## Calculated band gap, mean nearest-neighbour distance and density of crystals of space group C2/m that contain germanium

The band gap, mean nearest-neighbour distance and density given here for 11 crystals of space group C2/m that contain germanium come from LDA calculations in the unnamed plane-wave code. Unlike the other columns, the mean atomic mass comes from the formula alone. Band gaps calculated with LDA are usually smaller than measured ones. Volumes from LDA are usually slightly smaller than measured ones, which makes the densities slightly too high.

| crystal | band gap (eV) | mean nearest-neighbour distance (Å) | density (g/cm³) | mean atomic mass (u) |
|---|---|---|---|---|
| Si3Ge2 | 0.4 | 2.353 | 3.7 | 45.90 |
| ZrSiGe2S8 | 0.0 | 2.315 | 3.9 | 43.42 |
| SiGe3 | 0.3 | 2.391 | 4.8 | 61.49 |
| GeSn3Se2S6 | 0.2 | 2.497 | 4.8 | 64.92 |
| ZrSiGe2Se8 | 0.0 | 2.466 | 5.7 | 74.69 |
| ZrSiGe2O8 | 2.4 | 1.832 | 5.7 | 32.71 |
| SiGe2SnO8 | 2.2 | 1.829 | 6.2 | 35.00 |
| ZrSiGe2Te8 | 0.0 | 2.780 | 6.3 | 107.11 |
| HfSiGe2O8 | 2.5 | 1.831 | 7.0 | 39.99 |
| WSiGe2O8 | 0.0 | 1.835 | 7.2 | 40.43 |
| CoGe | 0.0 | 2.342 | 8.8 | 65.78 |

Averaged over the 4 crystals that contain oxygen, the band gap is 1.8 eV. Over the others it is 0.1 eV. As a rule, the mean atomic mass is lower where the band gap is larger.

SiGe3 is an exception: its band gap is larger than that of WSiGe2O8 (0.3 eV against 0.0 eV), yet its mean atomic mass is higher (61.49 u against 40.43 u). The same reversal holds for GeSn3Se2S6 relative to ZrSiGe2S8: a larger band gap (0.2 eV against 0.0 eV) together with a higher mean atomic mass (64.92 u against 43.42 u).